Using GPAW and r2SCAN+D3(BJ), we obtained the electron affinity, effective electron mass and band gap of 15 sheets that contain sulfur, listed in the table that follows.

| crystal | form | electron affinity (eV) | electron mass (mₑ) | band gap (eV) |
|---|---|---|---|---|
| Hf2TiS6 | single layer | 5.6 | 0.561 | 0.893 |
| ZrHfTiS6 | 2 layers | 5.5 | 0.594 | 1.001 |
| Hf3Se5S | single layer | 4.9 | 0.378 | 1.065 |
| ZrSeS | single layer | 5.2 | 0.469 | 1.088 |
| NbSeSBr2 | 2 layers | 4.4 | 0.999 | 1.347 |
| Hf2SnS6 | 2 layers | 5.5 | 0.459 | 1.361 |
| PtSnS4 | single layer | 5.0 | 0.495 | 1.443 |
| ZrS2 | 2 layers | 5.3 | 0.536 | 1.466 |
| GeSnS4 | 3 layers | 4.6 | 0.249 | 1.527 |
| HfS2 | 2 layers | 5.1 | 0.468 | 1.584 |
| MoS2 | single layer | 4.4 | 0.439 | 1.749 |
| WMo3S8 | single layer | 4.3 | 0.415 | 1.779 |
| SnS2 | 5 layers | 5.2 | 0.386 | 1.849 |
| SiS2 | 2 layers | 3.9 | 0.275 | 2.009 |
| GaInS3 | 2 layers | 4.6 | 0.296 | 2.494 |

Looking at the effective electron mass, the largest value belongs to NbSeSBr2 (0.999 mₑ) and the smallest to GeSnS4 (0.249 mₑ). Crystals with a larger band gap mostly show a smaller effective electron mass, although not every pair need follow this. ZrS2 and Hf3Se5S run against this pattern. ZrS2 has the larger band gap (1.466 eV vs. 1.065 eV), and still its effective electron mass, 0.536 mₑ, is larger than the 0.378 mₑ found for Hf3Se5S. The 3 crystals that contain selenium have a mean effective electron mass of 0.615 mₑ, compared with 0.431 mₑ for the rest. With a nearly equal band gap (1.347 eV versus 1.361 eV), NbSeSBr2 and Hf2SnS6 still have a markedly different effective electron mass, 0.999 mₑ versus 0.459 mₑ.